We calculate the Fermi velocities of 7 crystals of space group F-43m with LDA in SIESTA 5.4.2, and the following table reports the results. The crystal structures used here come from an earlier relaxation with PBE. The calculations do not produce the mean atomic mass. We obtain it from the formula.

\begin{tabular}{lrr}
\hline
crystal & mean Fermi velocity (×10⁵ m/s) & mean atomic mass (u) \\
\hline
YMgInAu & 8.2 & 106.3 \\
NiCuAgSn & 7.8 & 87.2 \\
Na2CdPb & 6.8 & 91.4 \\
YMgCdAu & 6.4 & 105.6 \\
ScZnAlPd & 5.4 & 60.9 \\
Mn2CoSn & 1.9 & 71.9 \\
Mn2CoSi & 1.3 & 49.2 \\
\hline
\end{tabular}

A higher mean atomic mass tends to go with a higher Fermi velocity in this table. YMgCdAu and NiCuAgSn depart from the trend. With a mean atomic mass of 105.6 u, YMgCdAu exceeds NiCuAgSn (87.2 u), yet the Fermi velocity of YMgCdAu, 6.4 ×10⁵ m/s, is lower than that of NiCuAgSn, 7.8 ×10⁵ m/s. Among these crystals, YMgInAu has the highest Fermi velocity, 8.2 ×10⁵ m/s, and Mn2CoSi the lowest, 1.3 ×10⁵ m/s.

Whether every crystal considered here can be made lies beyond what such calculations show. A few exist only on paper.